# Crystals of two elements and their calculated volume per atom, formation energy and transverse speed of sound

For 10 crystals of two elements, the volume per atom, formation energy and transverse speed of sound given in the table were obtained from PBE calculations performed with CP2K.

\begin{tabular}{lrrrr}
\hline
crystal & structure & volume per atom (Å³) & formation energy (eV/atom) & transverse speed of sound (km/s) \\
\hline
WPb2 & P6\_422 & 22.85 & 1.1413 & 1.419 \\
SiGe & wurtzite & 22.09 & 0.0592 & 3.844 \\
SiGe & P-3m1 & 22.03 & 0.0462 & 3.835 \\
LaN & rock salt & 18.93 & -1.3014 & 3.251 \\
NbGe & rock salt & 18.36 & -0.1038 & 2.641 \\
AlGa & R-3m & 17.55 & 0.0402 & 1.414 \\
SrH2 & fluorite & 16.94 & -0.5412 & 2.980 \\
NbMo2 & I4/mmm & 16.64 & -0.1076 & 3.209 \\
AlNi & CsCl type & 12.09 & -0.6474 & 3.499 \\
VMn & CsCl type & 11.95 & -0.2833 & 3.975 \\
\hline
\end{tabular}

The highest transverse speed of sound in the table is found for VMn, at 3.975 km/s, and the lowest for AlGa, at 1.414 km/s. Comparing the volume per atom with the transverse speed of sound, we find no clear trend in this table.